For 13 crystals of three elements I computed the formation energy, density and volume per atom using SevenNet-0 as implemented in SevenNet. The values are collected below. Mean atomic masses follow from the formulas and are given here only for comparison.

| crystal | structure | formation energy (eV/atom) | density (g/cm³) | volume per atom (Å³) | mean atomic mass (u) |
|---|---|---|---|---|---|
| Ca4Li7Al | P2/m | -0.06 | 1.232 | 26.503 | 19.66 |
| Sc2InN3 | C2/c | -1.24 | 5.714 | 11.952 | 41.13 |
| Al4CuRu | P4/mmm | -0.34 | 4.446 | 16.967 | 45.42 |
| LuAlO3 | R3c | -3.35 | 8.046 | 10.316 | 49.99 |
| Zr3Cu4Si2 | P-62m | -0.53 | 6.876 | 15.672 | 64.89 |
| V2GeSn | R3m | 0.35 | 6.263 | 19.437 | 73.31 |
| Si2Ge3Pb | Imm2 | 0.12 | 5.206 | 25.585 | 80.21 |
| TaNiSi | half-Heusler | -0.42 | 9.954 | 14.888 | 89.24 |
| Hf5TaN6 | Amm2 | -1.66 | 13.888 | 11.532 | 96.45 |
| Sc2Pt3Si2 | Pbam | -1.20 | 10.630 | 16.321 | 104.47 |
| BiAsSe | Pnma | -0.16 | 7.495 | 26.800 | 120.96 |
| Zr2VW3 | Cmmm | -0.01 | 12.324 | 17.627 | 130.82 |
| TaAgPt3 | Cm | -0.43 | 17.843 | 16.269 | 174.81 |

The highest formation energy here belongs to V2GeSn, at 0.35 eV/atom. At the other end is LuAlO3, with -3.35 eV/atom. There is a tendency for the volume per atom to be larger in crystals whose formation energy is higher, but it does not hold for every pair. Compare V2GeSn with BiAsSe: the first has the higher formation energy (0.35 eV/atom against -0.16 eV/atom) and still the smaller volume per atom (19.437 Å³ against 26.800 Å³). TaNiSi and Sc2Pt3Si2 likewise break the pattern. Of the two, TaNiSi has the higher formation energy, -0.42 eV/atom against -1.20 eV/atom for Sc2Pt3Si2. Even so, the volume per atom I obtained for TaNiSi, 14.888 Å³, is smaller than the 16.321 Å³ of Sc2Pt3Si2.